Listed here are 14 crystals of space group P4/mmm together with their elastic constant C11, Young's modulus and maximum zone-centre phonon frequency without LO shift. The values were computed with PET-OMat-S in UPET 0.3.1.

| crystal | C11 (GPa) | Young's modulus (GPa) | max. phonon at Γ, no LO shift (cm⁻¹) |
|---|---|---|---|
| Co2NiIr | 343.04 | 271.67 | 235.98 |
| MnNi3Pt2 | 313.02 | 198.36 | 254.60 |
| Co5Ni2Pt3 | 301.51 | 240.07 | 250.74 |
| TaCo7 | 280.40 | 255.45 | 245.88 |
| KScFe2O4 | 236.99 | 82.80 | 616.37 |
| Mn9Ni2Pt | 229.04 | 235.82 | 252.69 |
| Ca2MgNiO6 | 201.04 | 55.24 | 714.64 |
| Co2NiIrGe4 | 196.52 | 28.59 | 222.74 |
| InFe2Co | 169.04 | 141.61 | 248.55 |
| Al7Cd | 92.00 | 50.99 | 289.02 |
| Mg6Zn2AlN | 83.20 | 27.71 | 667.70 |
| Cd7Ge | 59.89 | 9.57 | 113.67 |
| Mg6CuAu | 54.67 | 37.67 | 297.91 |
| K3BaSe2Cl | 41.57 | 18.22 | 144.66 |

The highest maximum zone-centre phonon frequency without LO shift in the table is that of Ca2MgNiO6, at 714.64 cm⁻¹, and the lowest is that of Cd7Ge, at 113.67 cm⁻¹. The maximum zone-centre phonon frequency without LO shift does not follow the elastic constant C11 in any evident way here. Of the crystals listed, 3 contain magnesium. Their mean maximum zone-centre phonon frequency without LO shift is 560.08 cm⁻¹, while that of the others is 261.35 cm⁻¹.